**Comparing maximum gap near the Fermi level, outward shift of the neighbours and defect formation energy among silicon vacancies**

The table below lists the calculated maximum gap near the Fermi level, outward shift of the neighbours and defect formation energy of 6 silicon vacancies, obtained with LDA in Quantum ESPRESSO.

| crystal | crystal structure | defect | max. gap near the Fermi level (eV) | mean outward shift of neighbours (Å) | defect formation energy (eV) |
|---|---|---|---|---|---|
| ZrSi5N8 | I-4 | Si vacancy (site 2 of 2), cell of 27 atoms | 2.32 | 0.64 | 8.43 |
| Ge2SiN4 | Pm | Si vacancy (site 2 of 2), cell of 27 atoms | 2.55 | 0.40 | 11.08 |
| SiC | P6_3mc | Si vacancy (site 1 of 2), cell of 31 atoms | 0.69 | 0.25 | 6.98 |
| SnSiO4 | Cmmm | Si vacancy, cell of 23 atoms | 2.49 | 0.20 | 14.34 |
| SiO2 | P4_12_12 | Si vacancy, cell of 23 atoms | 3.56 | -0.25 | 7.17 |
| Si3GeO8 | C2 | Si vacancy (site 2 of 2), cell of 23 atoms | 2.64 | -0.26 | 16.44 |

Of all entries, the Si vacancy in ZrSi5N8 shows the largest outward shift of the neighbours, 0.64 Å, and the Si vacancy in Si3GeO8 the smallest, -0.26 Å. Looking down the table, the crystals with a larger maximum gap near the Fermi level mostly show a smaller outward shift of the neighbours.

Still, there are departures from the trend, such as the Si vacancy in ZrSi5N8 and the Si vacancy in SiC. Here the Si vacancy in ZrSi5N8 has the larger maximum gap near the Fermi level, at 2.32 eV against 0.69 eV, while its outward shift of the neighbours is larger, at 0.64 Å against 0.25 Å. Splitting the table helps here: the 3 crystals that contain oxygen average -0.10 Å in outward shift of the neighbours, the remaining ones 0.43 Å. Here the defects carry no charge, and their energies assume that atoms are exchanged with the pure elements.